Calculated Poisson's ratio and maximum zone-centre phonon frequency without LO shift for crystals that contain iridium

Below are 13 crystals that contain iridium. Their Poisson's ratio and maximum zone-centre phonon frequency without LO shift come from MACE-MPA-0 calculations carried out in MACE.

| crystal | structure | Poisson's ratio | max. phonon at Γ, no LO shift (cm⁻¹) |
|---|---|---|---|
| FeCoIrSi | F-43m | 0.39 | 280 |
| Fe5Rh4Ir | P4/m | 0.37 | 240 |
| ZnGaCuIr | I-4m2 | 0.36 | 174 |
| Cu6RhIr | P-6m2 | 0.36 | 232 |
| TaIrO4 | P2_1/c | 0.34 | 678 |
| Pt3IrSi2Ge2 | Pm | 0.34 | 364 |
| Pd2PtIrGe4 | Pm | 0.34 | 222 |
| Al4Ni2CuIr | Pmm2 | 0.34 | 353 |
| GaIr3 | Cu3Au type | 0.34 | 168 |
| AgPt2IrMo4 | Pmm2 | 0.33 | 216 |
| Nb2Co5Ir | Amm2 | 0.32 | 243 |
| PdIr3SiGe3 | Pm | 0.32 | 363 |
| Ir6Ru | C2/m | 0.27 | 182 |

The highest maximum zone-centre phonon frequency without LO shift belongs to TaIrO4, at 678 cm⁻¹. The lowest belongs to GaIr3, at 168 cm⁻¹. Sorting the crystals by maximum zone-centre phonon frequency without LO shift gives no clear pattern in their Poisson's ratio.